The table lists volume per atom, formation energy and degree of spin polarisation near the Fermi level for 9 crystals of three elements, calculated with PBEsol in VASP 6.6.1.

| crystal | structure | volume per atom (Å³) | formation energy (eV/atom) | degree of spin polarisation (%) |
|---|---|---|---|---|
| CoCuPd | P-3m1 | 12.317 | 0.103 | 62 |
| TbInAu2 | Heusler | 20.510 | −0.707 | 79 |
| Co3Au3Ru2 | P4mm | 13.795 | 0.326 | 30 |
| CeAlSn | I4_1md | 24.844 | −0.410 | 83 |
| MnFe2Pd3 | Pmmm | 13.529 | −0.035 | 54 |
| Co2RhRu | P2/m | 12.443 | 0.348 | 26 |
| Co2AgIr | P4/mmm | 12.987 | 0.391 | 54 |
| TiNbO4 | P4/mmm | 9.631 | −2.739 | 91 |
| Co3NiIr2 | C2/m | 11.800 | 0.047 | 14 |

The highest degree of spin polarisation near the Fermi level belongs to TiNbO4 (91 %), the lowest degree of spin polarisation near the Fermi level to Co3NiIr2 (14 %). Crystals with a higher degree of spin polarisation near the Fermi level mostly have a lower formation energy, with some exceptions. Co2AgIr and Co3NiIr2 go against this: Co2AgIr has the higher degree of spin polarisation near the Fermi level (54 % against 14 %) but the higher formation energy (0.391 eV/atom against 0.047 eV/atom).